**Calculated surface energy and mean nearest-neighbour distance of films that contain indium**

For 9 films that contain indium, the table gives the surface energy and mean nearest-neighbour distance as calculated with PET-OMAD-S in UPET.

```
crystal	crystal structure	film	surface energy (J/m²)	mean nearest-neighbour distance (Å)
ScInN2(010)	Cmmm	4.6 Å	1.057	2.187
YSc2In2N5(010)	Immm	4.7 Å	0.925	2.221
AlIn2P3(010)	Cc	6.1 Å	0.867	2.400
Al3Ga2InAs6(010)	Cm	12.2 Å	0.686	2.457
InAgSn(010)	Amm2	5.2 Å	0.631	2.889
GaInAs2(11-20)	R3m	6.2 Å	0.564	2.492
In3As2P(100)	Imm2	4.3 Å	0.500	2.543
LiInTe2(110)	I-42d	9.2 Å	0.317	2.716
MgInBr3(001)	Pnma	22.7 Å	0.076	2.734
```

In most cases, a crystal whose mean nearest-neighbour distance is larger has a lower surface energy. An exception: InAgSn(010), with a larger mean nearest-neighbour distance than In3As2P(100) (2.889 Å against 2.543 Å), has a surface energy of 0.631 J/m², which is higher than the 0.500 J/m² of In3As2P(100). Highest value of surface energy: ScInN2(010), 1.057 J/m². Lowest value: MgInBr3(001), 0.076 J/m².